## Computed mean nearest-neighbour distance and minimum direct gap of crystals of space group C2

Here we list mean nearest-neighbour distance and minimum direct gap for 14 crystals of space group C2. The calculations used r2SCAN and were run in the unnamed code. The column for mean atomic mass is taken from the formula. No calculation was needed for it.

```
crystal       mean atomic mass (u)  mean nearest-neighbour distance (Å)  minimum direct gap (eV)
Li4ZrCO6                        19                               1.6879                      5.0
LuYTa2O8                        63                               1.9565                      4.8
AlPSe2S2                        47                               2.1491                      2.1
LuInSi2O7                       42                               1.7252                      4.2
K4TiCO6                         26                               1.8906                      4.3
Si4Se7S                         58                               2.2529                      3.0
Al3Ga2As5                       60                               2.4560                      2.0
SnC3O8                          24                               1.4179                      3.7
Sn4Se7S                         88                               2.5154                      1.8
KAgSb2S4                        65                               2.5381                      1.2
Cs2Ag2SiGeO6                    57                               1.9600                      2.1
Rb4Ni3Pd3S8                     61                               2.5176                      1.2
Ga6Sb2AsP3                      69                               2.4365                      0.8
YSc3Al2N6                       30                               2.1268                      1.8
```

In most cases, the minimum direct gap is smaller where the mean nearest-neighbour distance is larger. This is a tendency, not a rule. Compare LuYTa2O8 and SnC3O8. LuYTa2O8 has the larger mean nearest-neighbour distance, 1.9565 Å against 1.4179 Å. But its minimum direct gap is larger, 4.8 eV against 3.7 eV. This also happens for Si4Se7S and YSc3Al2N6. Si4Se7S has a larger mean nearest-neighbour distance than YSc3Al2N6 (2.2529 Å vs. 2.1268 Å). Its minimum direct gap is still larger than that of YSc3Al2N6 (3.0 eV vs. 1.8 eV).